Below you will find 17 crystals that contain manganese. Their density of states near the Fermi level, formation energy and maximum atomic spin moment were computed with PBEsol in VASP.

```
crystal,structure,DOS within 0.2 eV of the Fermi level (states/eV per atom),formation energy (eV/atom),max. spin moment of an atom (μB)
Mn2Fe3Ni,P4/mmm,1.5,0.118,2.11
Mn2CoNi4Pt,Pmm2,1.2,-0.102,3.09
MnFeNi3Ir3,P-4m2,1.1,-0.084,2.62
MnFe6PdPt2,P4mm,0.9,-0.038,2.89
Mn2Ni3Ir3,P4mm,0.9,-0.108,2.78
Mn2AsP,P-6m2,0.8,-0.372,2.13
MnFeNi5Pt,Immm,0.8,-0.129,3.29
Ba2VMnSb4,I-4m2,0.7,-0.432,3.18
Mn3Ga4,Immm,0.7,0.010,2.87
Mn2CdNi4Si,R-3m,0.6,-0.182,3.30
HfMnSi2Pb2,C2/m,0.6,0.189,3.59
MnCu2PtS4,I-42m,0.6,-0.290,2.02
MnNi2Sb,P6_3/mmc,0.6,-0.083,3.62
Mn2ReSnC,P4/mmm,0.6,0.060,1.38
MnCu3,Pmmm,0.6,0.135,3.29
MnGa2Hg2,Fmmm,0.5,0.034,1.38
BaMn2Sn2,I4/mmm,0.4,-0.155,3.51
```

In this table there is no clear relation between formation energy and maximum atomic spin moment. Among these crystals, HfMnSi2Pb2 has the highest formation energy (0.189 eV/atom) and Ba2VMnSb4 the lowest (-0.432 eV/atom). MnFeNi3Ir3 and MnNi2Sb almost match in formation energy, at -0.084 eV/atom and -0.083 eV/atom, but differ clearly in maximum atomic spin moment, at 2.62 μB and 3.62 μB.